The following table gives the defect formation energy and gap between filled and empty levels for 8 point defects in crystals that contain mercury. These values come from LDA calculations carried out in VASP.

```
crystal      crystal structure                                             defect  defect formation energy (eV)  gap between filled and empty levels (eV)
Hg8Te2Se3S3               P3m1   Se-on-S antisite (site 1 of 3), cell of 48 atoms                         0.069                                      0.00
MgZnCdHgTe4                I-4                Zn-on-Mg antisite, cell of 32 atoms                         0.912                                      0.63
Zn3CdHg2Te6               P3m1         Hg vacancy (site 1 of 2), cell of 35 atoms                         0.990                                      0.00
Hg2SeS                   P-4m2                Hg-on-Se antisite, cell of 32 atoms                         1.640                                      0.04
MgHgSe2                   P3m1                Se-on-Hg antisite, cell of 36 atoms                         1.828                                      0.37
CdHgSeS                   P3m1                       Hg vacancy, cell of 35 atoms                         1.963                                      0.00
CdHgTeSe                  P3m1                       Se vacancy, cell of 35 atoms                         1.970                                      0.24
Cd5HgTe6                  P3m1  Te-on-Cd antisite (site 5 of 5), cell of 36 atoms                         2.198                                      0.22
```

In this table, the gap between filled and empty levels and the defect formation energy vary largely independently of each other. Of the crystals in the table, the Te-on-Cd antisite in Cd5HgTe6 has the highest defect formation energy (2.198 eV) and the Se-on-S antisite in Hg8Te2Se3S3 the lowest defect formation energy (0.069 eV). Energies are given for neutral defects, with the pure elements as the source and sink of exchanged atoms.